## Calculated density and volume per atom for crystals that contain lead

The table lists 9 crystals that contain lead together with their density and volume per atom, as calculated with MACE-MPA-0 in MACE 0.3.16. The mean atomic mass is not a calculated result. It follows directly from the formula.

```
crystal        structure  density (g/cm³)  volume per atom (Å³)  mean atomic mass (u)
Pb4As             I4/mmm            10.09                  29.8                 180.7
MgNb2Pb3O9         P-3m1             7.89                  13.7                  65.0
Si7Pb                R3m             3.70                  22.7                  50.5
SnPbO3              Pnma             8.86                  14.0                  74.8
Zr5CdPb3        P6_3/mcm             9.49                  23.1                 132.2
Ti3SnPb2O9        P4/mmm             7.28                  12.5                  54.7
Pb5SeS4             Immm             7.41                  27.9                 124.3
Ti2SnPbO6          Fm-3m             6.93                  12.4                  51.8
BaSr2Sn4PbO12     I4/mmm             7.01                  14.1                  59.3
```

The volume per atom is largest for Pb4As and smallest for Ti2SnPbO6, with values of 29.8 Å³ and 12.4 Å³. As a rough rule here, the higher the mean atomic mass, the larger the volume per atom. MgNb2Pb3O9 and Si7Pb go against this. The mean atomic mass of MgNb2Pb3O9 is higher (65.0 u versus 50.5 u), but its volume per atom, 13.7 Å³, is smaller than the 22.7 Å³ of Si7Pb. Averaged over the 5 crystals that contain oxygen, the volume per atom is 13.3 Å³. The other crystals average 25.9 Å³.